I calculated the band gaps of 8 crystals that contain mercury with G0W0@PBE in VASP 6.6.1, and the results are in the table below. The relaxation of the structures was done separately, with r2SCAN, before these calculations. Unlike the other columns, the mean atomic mass was not calculated but taken from the formula.

```
crystal,structure,mean atomic mass (u),band gap (eV)
HgPbTe2,P3m1,166,0.6
HgPbSe2,P3m1,141,0.7
ZnHgSeS,P3m1,94,0.8
Ga2HgSe4,I-4,94,1.8
BaHgO2,R-3m,92,4.2
HgF2,fluorite,80,2.5
Ga2HgS4,I-4,67,2.6
Cd2HgF6,P-3m1,60,4.0
```

Looking down the columns, the crystals with the higher mean atomic mass usually have the smaller band gap. This does not hold for BaHgO2 and Ga2HgS4. Although BaHgO2 has a higher mean atomic mass, 92 u against 67 u, its band gap of 4.2 eV is larger than the 2.6 eV of Ga2HgS4. Of all the crystals here, BaHgO2 has the largest band gap (4.2 eV), while HgPbTe2 has the smallest (0.6 eV). On average, the band gap is 1.1 eV for the 3 crystals that contain selenium and 2.8 eV for the remaining ones.